# A comparison of maximum shift of a host atom and outward shift of the neighbours in point defects in crystals that contain tellurium

The table gives calculated values of the maximum shift of a host atom and outward shift of the neighbours for 9 point defects in crystals that contain tellurium. The calculations were done in UPET with PET-OMAD-S.

| crystal | crystal structure | defect | max. shift of a host atom (Å) | mean outward shift of neighbours (Å) |
|---|---|---|---|---|
| CdHg5Te6 | P31m | Hg-on-Te antisite (site 2 of 3), cell of 36 atoms | 0.4 | 0.24 |
| Cd2TeSe | P-4m2 | Te-on-Se antisite, cell of 32 atoms | 0.1 | 0.14 |
| CuTe | – | Te-on-Cu antisite, sheet, cell of 32 atoms | 1.4 | 0.09 |
| CdPbTe2 | R-3m | Cd-on-Te antisite, cell of 28 atoms | 0.1 | 0.07 |
| Bi4P2Te5Se | P3m1 | Bi vacancy (site 2 of 4), cell of 35 atoms | 0.2 | -0.01 |
| Li3TlTe3 | Pm-3m | Tl vacancy, cell of 27 atoms | 0.0 | -0.03 |
| ZnCd3Te4 | Amm2 | Zn vacancy, cell of 31 atoms | 0.2 | -0.14 |
| ZnHgTeS | R3m | Hg vacancy, cell of 27 atoms | 0.2 | -0.15 |
| GeTe | R3m | Ge-on-Te antisite, −1.5% biaxial strain in the (0001) plane, cell of 32 atoms | 0.2 | -0.18 |

Of the crystals in the table, the Hg-on-Te antisite in CdHg5Te6 has the largest outward shift of the neighbours, at 0.24 Å, and the Ge-on-Te antisite in GeTe has the smallest outward shift of the neighbours, at -0.18 Å. Knowing the maximum shift of a host atom of a crystal here does not say much about its outward shift of the neighbours. A mean outward shift of the neighbours of 0.08 Å is found for the 4 crystals that contain cadmium, while the other crystals have a mean of -0.06 Å.